Computed outward shift of the neighbours, defect formation energy, gap between filled and empty levels and maximum shift of a host atom for a set of point defects in crystals that contain cadmium

This table collects the outward shift of the neighbours, defect formation energy, gap between filled and empty levels and maximum shift of a host atom of 10 point defects in crystals that contain cadmium. The values come from r2SCAN calculations carried out in VASP.

<table>
<tr><th>crystal</th><th>crystal structure</th><th>defect</th><th>mean outward shift of neighbours (Å)</th><th>defect formation energy (eV)</th><th>gap between filled and empty levels (eV)</th><th>max. shift of a host atom (Å)</th></tr>
<tr><td>Mg4CdS5</td><td>R3m</td><td>Mg vacancy (site 2 of 4), cell of 29 atoms</td><td>0.093</td><td>6.678</td><td>0.000</td><td>0.110</td></tr>
<tr><td>Cd4SeS3</td><td>P3m1</td><td>Cd vacancy (site 2 of 4), cell of 31 atoms</td><td>-0.168</td><td>3.885</td><td>0.000</td><td>0.172</td></tr>
<tr><td>KCdSb</td><td>P4/nmm</td><td>Sb-on-Cd antisite, cell of 24 atoms</td><td>0.054</td><td>1.673</td><td>0.000</td><td>0.122</td></tr>
<tr><td>MgIn4CdSe8</td><td>F-43m</td><td>Mg-on-In antisite, cell of 28 atoms</td><td>-0.032</td><td>-0.279</td><td>0.000</td><td>0.089</td></tr>
<tr><td>Cd5Te4S</td><td>R3m</td><td>Te vacancy (site 4 of 4), cell of 29 atoms</td><td>-0.437</td><td>2.877</td><td>0.740</td><td>0.917</td></tr>
<tr><td>MgZnCd2O4</td><td>Pm</td><td>Zn-on-Cd antisite (site 2 of 2), cell of 32 atoms</td><td>-0.187</td><td>-0.825</td><td>1.043</td><td>0.234</td></tr>
<tr><td>ZnCd4Te5</td><td>R3m</td><td>Te vacancy (site 2 of 5), cell of 29 atoms</td><td>-0.419</td><td>2.845</td><td>1.131</td><td>0.823</td></tr>
<tr><td>Cd5SeS4</td><td>R3m</td><td>Se-on-S antisite (site 2 of 4), cell of 30 atoms</td><td>0.083</td><td>0.115</td><td>1.199</td><td>0.087</td></tr>
<tr><td>ZnCdO2</td><td>P3m1</td><td>O vacancy (next to 3 Cd and 1 Zn), cell of 35 atoms</td><td>-0.204</td><td>2.261</td><td>1.202</td><td>0.336</td></tr>
<tr><td>MgCdS2</td><td>P3m1</td><td>Cd-on-Mg antisite, cell of 36 atoms</td><td>0.086</td><td>1.710</td><td>2.428</td><td>0.095</td></tr>
</table>

The Mg vacancy in Mg4CdS5 shows the largest outward shift of the neighbours of the set, 0.093 Å, and the Te vacancy in Cd5Te4S the smallest, -0.437 Å. A larger maximum shift of a host atom generally goes with a smaller outward shift of the neighbours. Compare the Mg vacancy in Mg4CdS5 and the Mg-on-In antisite in MgIn4CdSe8. The maximum shift of a host atom is larger for the Mg vacancy in Mg4CdS5 (0.110 Å) than for the Mg-on-In antisite in MgIn4CdSe8 (0.089 Å), while the outward shift of the neighbours is larger for the Mg vacancy in Mg4CdS5 (0.093 Å) than for the Mg-on-In antisite in MgIn4CdSe8 (-0.032 Å). The 3 crystals that contain zinc have a mean outward shift of the neighbours of -0.270 Å, against -0.046 Å for the others. The defects carry no charge. Atoms removed or added are exchanged with the pure elements.